## Computed c/a ratio, shortest interatomic distance and volume per atom of crystals that contain germanium

For 6 crystals that contain germanium, the c/a ratio, shortest interatomic distance and volume per atom were computed at the r2SCAN level with the unnamed plane-wave code. The values are given in the table.

| crystal | c/a | shortest distance (Å) | volume per atom (Å³) |
|---|---|---|---|
| GeO2 (P3_121) | 1.138 | 1.742 | 13.59 |
| SiGe (wurtzite) | 1.653 | 2.396 | 21.30 |
| CdGeAs2 (chalcopyrite) | 1.889 | 2.446 | 25.26 |
| CsGeI3 (R3m) | 1.284 | 2.750 | 44.67 |
| GeTe (R3m) | 2.642 | 2.815 | 27.99 |
| Ge2Sb2Te5 (P-3m1) | 4.129 | 2.981 | 30.87 |

A larger shortest interatomic distance was, as a rule, accompanied by a larger c/a ratio. The comparison of CsGeI3 with SiGe ran counter to this: a shortest interatomic distance of 2.750 Å against 2.396 Å came with a c/a ratio of 1.284 against 1.653, so the c/a ratio of CsGeI3 was smaller. The calculations placed Ge2Sb2Te5 at the top of the range in c/a ratio, with 4.129, and GeO2 at the bottom, with 1.138.